# Crystals that contain aluminium: mean nearest-neighbour distance, elastic constant C13 and bulk modulus

Below are mean nearest-neighbour distance, elastic constant C13 and bulk modulus of 13 crystals that contain aluminium, calculated with GFN1-xTB using tblite.

| crystal | structure | mean nearest-neighbour distance (Å) | C13 (GPa) | bulk modulus (GPa) |
|---|---|---|---|---|
| YAl2Ga5O12 | R3 | 1.912 | 75.0 | 126.8 |
| AlInP2 | P-4m2 | 2.439 | 56.1 | 69.5 |
| Al4As3P | P-4m2 | 2.401 | 55.9 | 68.7 |
| Al2GaAsP2 | I-4m2 | 2.397 | 52.9 | 68.3 |
| Al2GaInP4 | R3m | 2.414 | 41.0 | 70.2 |
| Al3GaIn2P6 | P3m1 | 2.429 | 40.0 | 70.2 |
| Al6GaBAs8 | P3m1 | 2.353 | 40.0 | 73.1 |
| Al6SbP5 | P3m1 | 2.400 | 37.7 | 70.6 |
| Al3Ga2As2P3 | R3m | 2.411 | 35.3 | 65.9 |
| Al3Ga4InAs8 | R3m | 2.443 | 34.0 | 57.9 |
| AlGa3SbAs3 | P3m1 | 2.483 | 32.4 | 59.1 |
| GaAlAs2 | P3m1 | 2.440 | 31.6 | 61.4 |
| AlGa5As4P2 | R3 | 2.435 | 27.1 | 59.0 |

The highest elastic constant C13 belongs to YAl2Ga5O12 (75.0 GPa) and the lowest to AlGa5As4P2 (27.1 GPa). A higher elastic constant C13 usually goes with a higher bulk modulus. AlInP2 breaks the pattern relative to Al6GaBAs8, with a higher elastic constant C13 (56.1 GPa vs 40.0 GPa) but a lower bulk modulus (69.5 GPa vs 73.1 GPa).